## The ionisation energy, electron affinity and minimum direct gap of films with (11-20) faces from calculations

We use SIESTA 5.4.2 with vdW-DF2 to calculate the ionisation energy, electron affinity and minimum direct gap of 7 films with (11-20) faces. The table shows the results. We first relax all structures with PBE and then carry out the calculations on them.

| crystal | crystal structure | film | ionisation energy (eV) | electron affinity (eV) | minimum direct gap (eV) |
|---|---|---|---|---|---|
| LiNbO3(11-20) | R3c | 5.2 Å | 7.05 | 3.78 | 3.41 |
| KCaCO3F(11-20) | P-6m2 | 7.7 Å | 5.89 | 2.12 | 3.76 |
| MgSnN2(11-20) | P3m1 | 3.5 Å | 5.66 | 4.40 | 1.40 |
| Ga2PN(11-20) | P3m1 | 5.3 Å | 5.62 | 4.74 | 1.08 |
| Al5As3P2(11-20) | R3m | 6.0 Å | 5.44 | 4.86 | 0.60 |
| ZnGeSeC(11-20) | R3m | 7.1 Å | 5.08 | 4.53 | 0.71 |
| Ga2SbAs(11-20) | P3m1 | 6.3 Å | 5.07 | 4.57 | 0.94 |

At 3.76 eV, the minimum direct gap of KCaCO3F(11-20) is the largest minimum direct gap in the table. The smallest minimum direct gap belongs to Al5As3P2(11-20), with 0.60 eV. As a rule, the table shows a smaller electron affinity for crystals whose minimum direct gap is larger. Ga2PN(11-20) does not follow this trend. Its minimum direct gap is larger than that of ZnGeSeC(11-20) (1.08 eV against 0.71 eV), but its electron affinity is larger (4.74 eV against 4.53 eV).